Computed values of transverse speed of sound and bulk modulus in crystals that contain barium

The workflow computed transverse speed of sound and bulk modulus for 17 crystals that contain barium. It used PET-MAD-S 1.6 as the method and UPET as the program. The results are collected in the following table.

| crystal | transverse speed of sound (km/s) | bulk modulus (GPa) |
|---|---|---|
| RbBaI3 (Pnma) | 1.20 | 13 |
| Ba2Ag2CS (P-6m2) | 1.41 | 36 |
| BaPtSn (P2_13) | 1.43 | 59 |
| BaCdBiF (P4/nmm) | 1.52 | 35 |
| Ba2Se3S (P1) | 1.63 | 33 |
| BaSeS (Cc) | 1.69 | 34 |
| BaSrBi (I4/mmm) | 1.79 | 24 |
| Ba2SeS3 (P1) | 1.80 | 34 |
| Ba2Cd2BiAsF2 (P4mm) | 1.81 | 41 |
| BaSrCl4 (Pmmn) | 2.01 | 35 |
| Ba4H3Cl4F (I-42m) | 2.14 | 37 |
| BaCu2AsP (I4mm) | 2.19 | 65 |
| BaSrBrN (R3m) | 2.23 | 43 |
| BaPH (R3m) | 2.38 | 36 |
| BaSi2 (P4_332) | 2.76 | 53 |
| Ba2TaBiO6 (Fm-3m) | 2.78 | 131 |
| BaMoO3 (cubic perovskite) | 3.56 | 166 |

Of all crystals in the table, BaMoO3 has the highest bulk modulus, with 166 GPa. RbBaI3 has the lowest, with 13 GPa. Crystals with a higher transverse speed of sound mostly have a higher bulk modulus as well. Compare BaSrCl4 with BaPtSn. The transverse speed of sound is 2.01 km/s for BaSrCl4 and 1.43 km/s for BaPtSn, so it is higher for BaSrCl4. The bulk modulus is 35 GPa for BaSrCl4 and 59 GPa for BaPtSn, which is lower for BaSrCl4.